Data on change in volume per atom and distance to the site's neighbours for point defects in crystals that contain arsenic

This table gives the change in volume per atom and distance to the site's neighbours of 11 point defects in crystals that contain arsenic. Every value was computed with PET-OMAD-S using UPET.

| crystal | crystal structure | defect | change in volume (%) | mean distance to neighbours (Å) |
|---|---|---|---|---|
| Zr2As3P | Pm | 12.5% Hf | -0.2 | 2.791 |
| GaNiPdAs | Pmn2_1 | Ag-doped, cell of 32 atoms | 0.8 | 2.706 |
| In2SbAs | P-4m2 | Al-doped, cell of 32 atoms | -1.3 | 2.587 |
| AlIn3Sb2As2 | C2 | 25% Si | -2.8 | 2.559 |
| MgGeAs2 | I-42d | Ag-doped, cell of 40 atoms | -0.4 | 2.549 |
| GaIn2SbAs2 | P3m1 | Ge-doped, cell of 24 atoms | -0.4 | 2.530 |
| Ga3AsPN | P3m1 | Se-doped, cell of 24 atoms | 0.7 | 2.463 |
| Ba7Ga4As9 | Pmmn | Ge-doped, cell of 40 atoms | 0.2 | 2.459 |
| AlGa3Sb2As2 | R3m | 12.5% Ge | 0.0 | 2.441 |
| Al4Sb3As | P-43m | Si-doped, cell of 32 atoms | -1.3 | 2.440 |
| LaRhAs | I4_1md | 25% Si | -0.9 | 2.277 |

Between change in volume per atom and distance to the site's neighbours, the table shows no evident link. Of the entries, 5 contain gallium. Their mean change in volume per atom is 0.3 %, against -1.1 % for the remainder. Among all entries, Ag-doped GaNiPdAs shows the largest change in volume per atom (0.8 %) and AlIn3Sb2As2 with 25% Si the smallest (-2.8 %).